For 18 crystals that contain oxygen, the minimum direct gaps were calculated with r2SCAN+D3(BJ), using VASP. The results are given in the table below. Before these calculations, the structures were relaxed with r2SCAN. The mean atomic mass is taken from the formula of each crystal and was not calculated.

| crystal | structure | mean atomic mass (u) | minimum direct gap (eV) |
|---|---|---|---|
| Si2GeSnO8 | P3 | 31.29 | 3.656 |
| SrMgO2 | Cmcm | 35.98 | 4.377 |
| MgZnO2 | R-3m | 30.42 | 3.703 |
| BaSr2Ge3O9 | P4/mmm | 44.96 | 1.074 |
| RbCdCO3F | P-6m2 | 39.55 | 2.387 |
| BaSrO2 | P-6m2 | 64.24 | 3.333 |
| Na2La2Si3O10 | I4/mmm | 33.41 | 4.332 |
| Li2SiO3 | Cmc2_1 | 14.99 | 6.408 |
| CaSO4 | Cmcm | 22.69 | 7.424 |
| MgZnO2 | Cm | 30.42 | 2.374 |
| CsPH2O4 | P2_1/m | 28.74 | 6.079 |
| Zn3CdO4 | Pmm2 | 46.57 | 0.680 |
| MgZn4O5 | R-3m | 36.58 | 2.039 |
| CdCO3 | R-3c | 34.48 | 4.349 |
| Mg3Zn2O5 | R-3m | 28.37 | 3.641 |
| Mg2GeSnO6 | Cc | 33.59 | 2.856 |
| SiGeO4 | P-42_1m | 27.45 | 3.895 |
| Cu3AgO2 | Cmce | 55.08 | 0.703 |

The minimum direct gap ranges from 0.680 eV for Zn3CdO4 to 7.424 eV for CaSO4. The minimum direct gap and the mean atomic mass mostly move in opposite directions. A crystal with a larger minimum direct gap usually has a lower mean atomic mass. One exception: SrMgO2 has a larger minimum direct gap than Mg3Zn2O5 (4.377 eV against 3.641 eV), while the mean atomic mass of SrMgO2 is higher (35.98 u against 28.37 u).